We calculated the densities for 9 crystals of space group P4mm that contain oxygen, using PBE in VASP, and collected the results in the table that follows. The mean atomic mass is just the formula worked out, not something the calculations produce.

| crystal | density (g/cm³) | mean atomic mass (u) |
|---|---|---|
| MgO | 3.5 | 20.15 |
| Mg2CdO3 | 3.7 | 34.84 |
| Be3Te2O | 4.0 | 49.71 |
| MgZn4O | 4.0 | 50.30 |
| Mg3Te2O | 4.1 | 57.35 |
| GaInO | 4.9 | 66.85 |
| Ge2BiO2 | 6.8 | 77.25 |
| Al3Bi2O | 5.7 | 85.82 |
| SnPb2O3 | 7.7 | 96.85 |

Looking across the table, a higher mean atomic mass tends to come with a higher density. The tendency does not hold for every pair. Al3Bi2O has the higher mean atomic mass (85.82 u against 77.25 u for Ge2BiO2), yet its density of 5.7 g/cm³ is lower than that of Ge2BiO2, at 6.8 g/cm³. You might expect the heavier atoms of Al3Bi2O to make it the denser of the two, but each atom there occupies 25.09 Å³, compared with 18.79 Å³ in Ge2BiO2, and that is why Al3Bi2O comes out less dense. The 4 crystals that contain magnesium have a mean density of 3.8 g/cm³, while the others average 5.8 g/cm³.